Here we report calculated volume per atom, density and formation energy for 10 crystals that contain antimony. All values come from LDA calculations run in Quantum ESPRESSO 7.5.

| crystal | structure | volume per atom (Å³) | density (g/cm³) | formation energy (eV/atom) |
|---|---|---|---|---|
| Sb4Te3S3 | C2/m | 26.86 | 6.0 | -0.198 |
| Ga3SbAs2 | I-4m2 | 23.90 | 5.6 | -0.222 |
| PdSb | NiAs type | 19.76 | 9.6 | -0.452 |
| MgGeSbAs | I2_12_12_1 | 26.83 | 4.5 | -0.124 |
| Tl2BiSb | P-4m2 | 37.12 | 8.3 | 0.201 |
| Zr10SiSb6As | P-31m | 20.05 | 8.0 | -0.931 |
| Al2SbAs | P-4m2 | 25.30 | 4.1 | -0.283 |
| Ga3InSbP3 | Pmm2 | 22.61 | 4.9 | -0.239 |
| AlBSb2 | R3m | 22.77 | 5.1 | 0.319 |
| Na2NbSbO6 | Fm-3m | 11.90 | 5.0 | -2.311 |

At the top end of the volume per atom values sits Tl2BiSb with 37.12 Å³. At the bottom end is Na2NbSbO6 with 11.90 Å³. Crystals with a larger volume per atom mostly show a higher formation energy too, although not every pair need follow this. One departure concerns Sb4Te3S3 and AlBSb2. With 26.86 Å³, Sb4Te3S3 has a larger volume per atom than AlBSb2 with 22.77 Å³, but its formation energy is lower: -0.198 eV/atom compared with 0.319 eV/atom.

Volumes calculated with LDA tend to be slightly smaller than measured ones, which makes the densities slightly too high.